# Calculated values of mean nearest-neighbour distance and minimum direct gap for crystals that contain silicon

Calculations with SCAN in VASP yield the mean nearest-neighbour distance and minimum direct gap for 12 crystals that contain silicon. These values make up the table. The formula alone fixes the mean atomic mass listed in the table.

| crystal | structure | mean nearest-neighbour distance (Å) | minimum direct gap (eV) | mean atomic mass (u) |
|---|---|---|---|---|
| SiO2 | R32 | 1.6111 | 6.3 | 20.0 |
| KGaSiO4 | P6_3 | 1.8338 | 4.7 | 28.7 |
| SiGeO4 | P321 | 1.6569 | 4.5 | 27.5 |
| SiC | P6_3mc | 1.8818 | 3.8 | 20.0 |
| SiSe2 | P3_221 | 2.2950 | 2.2 | 62.0 |
| TiSiO4 | Pmn2_1 | 1.8197 | 2.0 | 23.3 |
| HfNiSi | half-Heusler | 2.4758 | 1.3 | 88.4 |
| Zr2Si3C5 | P3m1 | 1.9564 | 1.1 | 32.7 |
| ZrSiC2 | P3m1 | 1.9522 | 1.1 | 35.8 |
| Si3Ge | P-3m1 | 2.3650 | 1.0 | 39.2 |
| Si7Ge | P-43m | 2.3576 | 0.6 | 33.7 |
| V2NiRuSi2 | R3m | 2.3714 | 0.4 | 53.0 |

Of all crystals in the table, SiO2 has the largest minimum direct gap, at 6.3 eV. The smallest minimum direct gap belongs to V2NiRuSi2, at 0.4 eV. The minimum direct gap mostly falls as the mean nearest-neighbour distance rises. The tendency does not hold for HfNiSi and Si7Ge. Although the mean nearest-neighbour distance is larger for HfNiSi, at 2.4758 Å compared with 2.3576 Å, its minimum direct gap of 1.3 eV is larger than the 0.6 eV of Si7Ge. Similar mean nearest-neighbour distances need not mean similar minimum direct gaps. For KGaSiO4 and TiSiO4 the mean nearest-neighbour distance is 1.8338 Å and 1.8197 Å, while the minimum direct gap is 4.7 eV and 2.0 eV. Averaged over the 4 crystals that contain oxygen, the minimum direct gap is 4.4 eV. For the remaining crystals the mean is 1.4 eV.